Band gap, density and mean nearest-neighbour distance of crystals of space group P3m1 that contain sulfur

The table lists 13 crystals of space group P3m1 that contain sulfur with their band gap, density and mean nearest-neighbour distance. All values were calculated with rSCAN in VASP.

| crystal | band gap (eV) | density (g/cm³) | mean nearest-neighbour distance (Å) |
|---|---|---|---|
| CdPbS2 | 1.4 | 5.33 | 2.615 |
| Zn2TeS | 0.7 | 5.04 | 2.415 |
| ReWMoS9 | 0.0 | 3.89 | 2.152 |
| MgZnSeS | 2.5 | 3.68 | 2.406 |
| Hg3SeS2 | 0.0 | 7.55 | 2.585 |
| Zn3SeS2 | 2.1 | 4.57 | 2.348 |
| MgZn3Se2S2 | 2.1 | 4.20 | 2.401 |
| Cd3SeS2 | 1.1 | 5.02 | 2.561 |
| CaZnSeS | 2.3 | 3.38 | 2.494 |
| CdHgSeS | 0.2 | 6.40 | 2.593 |
| Mg3SeS2 | 3.4 | 2.53 | 2.462 |
| Cd2TeS | 0.4 | 5.30 | 2.622 |
| Hg2TeS | 0.0 | 7.55 | 2.642 |

The table shows a trend. When the band gap is larger, the density is mostly lower. Among the departures from this tendency is CdPbS2. Its band gap of 1.4 eV exceeds the 0.0 eV of ReWMoS9, whereas its density (5.33 g/cm³) is higher than the 3.89 g/cm³ found for ReWMoS9.